**Calculated density of states near the Fermi level, degree of spin polarisation near the Fermi level and net spin moment per atom for crystals that contain oxygen**

Below are the density of states near the Fermi level, degree of spin polarisation near the Fermi level and net spin moment per atom of 13 crystals that contain oxygen, all calculated with LDA using SIESTA 5.4.2. I took the structures from an earlier relaxation with PBEsol.

\begin{tabular}{lrrrr}
\hline
crystal & structure & DOS within 0.2 eV of the Fermi level (states/eV per atom) & degree of spin polarisation (\%) & net moment per atom (μB) \\
\hline
Ni3O & P6\_322 & 1.5 & 2.66 & 0.09 \\
BaRuO3 & cubic perovskite & 0.8 & 3.91 & 0.19 \\
BaSrRu2O6 & Fm-3m & 0.8 & 9.25 & 0.21 \\
SrCoNO2 & P4/mmm & 0.8 & 32.73 & 0.07 \\
HfRuSn2O6 & I4/m & 0.5 & 33.21 & 0.17 \\
VMnO4 & Cmmm & 0.5 & 33.71 & 0.49 \\
SrCoPO2 & P4/mmm & 0.8 & 42.10 & 0.20 \\
HfRuPb2O6 & I4/m & 0.4 & 59.23 & 0.20 \\
AlCoO3 & cubic perovskite & 0.7 & 62.91 & 0.21 \\
VO2 & P4\_2/mnm & 0.6 & 65.55 & 0.32 \\
Sr2HfRuO6 & I4/m & 0.3 & 71.67 & 0.20 \\
FeO & rock salt & 0.7 & 91.27 & 2.00 \\
Fe2O3 & R-3c & 0.8 & 92.20 & 0.40 \\
\hline
\end{tabular}

In this set, FeO has the largest net spin moment per atom and SrCoNO2 the smallest net spin moment per atom, with values of 2.00 μB and 0.07 μB. Where the net spin moment per atom is larger, the degree of spin polarisation near the Fermi level is mostly higher too.

VMnO4 does not follow this: its net spin moment per atom is larger than that of Sr2HfRuO6 (0.49 μB against 0.20 μB), yet its degree of spin polarisation near the Fermi level is lower (33.71 % against 71.67 %). The same kind of exception appears when I compare BaSrRu2O6 with SrCoPO2. The net spin moment per atom of BaSrRu2O6 is 0.21 μB and that of SrCoPO2 is 0.20 μB, so BaSrRu2O6 has the larger net spin moment per atom. Even so, the degree of spin polarisation near the Fermi level of BaSrRu2O6 (9.25 %) is lower than that of SrCoPO2 (42.10 %).

I note that some of these crystals exist only on paper, and the calculations do not tell whether they can be made.